The table lists the Fermi velocity, density and lattice parameter a of 17 crystals with the Heusler structure, calculated with r2SCAN in GPAW.

| crystal | mean Fermi velocity (×10⁵ m/s) | density (g/cm³) | a (Å) |
|---|---|---|---|
| TiTaRu2 | 3.55 | 11.803 | 6.24 |
| ScAuPb2 | 5.15 | 11.360 | 7.27 |
| LiIn2Pt | 11.95 | 10.228 | 6.54 |
| TiInNi2 | 3.08 | 8.341 | 6.06 |
| TiAlRu2 | 3.42 | 8.251 | 6.06 |
| ScCdAg2 | 5.44 | 8.195 | 6.71 |
| TiGaNi2 | 3.06 | 7.846 | 5.84 |
| TiZnNi2 | 3.82 | 7.791 | 5.81 |
| LiAg2Ge | 10.78 | 7.581 | 6.37 |
| AlFeCo2 | 5.83 | 7.306 | 5.67 |
| LiY2Pt | 3.63 | 7.228 | 7.04 |
| LiAg2Si | 11.29 | 6.830 | 6.25 |
| MgCu2Ge | 7.50 | 6.607 | 6.08 |
| TiAlNi2 | 3.26 | 6.378 | 5.85 |
| Li2CdSn | 9.40 | 5.443 | 6.69 |
| Li2CdGe | 8.63 | 5.049 | 6.40 |
| Li2LaCd | 2.94 | 4.717 | 7.20 |

- The highest Fermi velocity in the table belongs to LiIn2Pt (11.95 ×10⁵ m/s), the lowest Fermi velocity to Li2LaCd (2.94 ×10⁵ m/s).
- Neither a rising nor a falling trend of the Fermi velocity with the lattice parameter a can be identified in these data.
- Along the series TiAlNi2 3.26 ×10⁵ m/s, TiGaNi2 3.06 ×10⁵ m/s, TiInNi2 3.08 ×10⁵ m/s, which descends one group of the periodic table, the Fermi velocity shows no steady trend.
- TiAlRu2 and MgCu2Ge have nearly the same lattice parameter a (6.06 Å and 6.08 Å) but clearly different Fermi velocities (3.42 ×10⁵ m/s and 7.50 ×10⁵ m/s).
- The mean Fermi velocity is 3.36 ×10⁵ m/s for the 6 crystals that contain titanium and 7.50 ×10⁵ m/s for all other crystals in the table.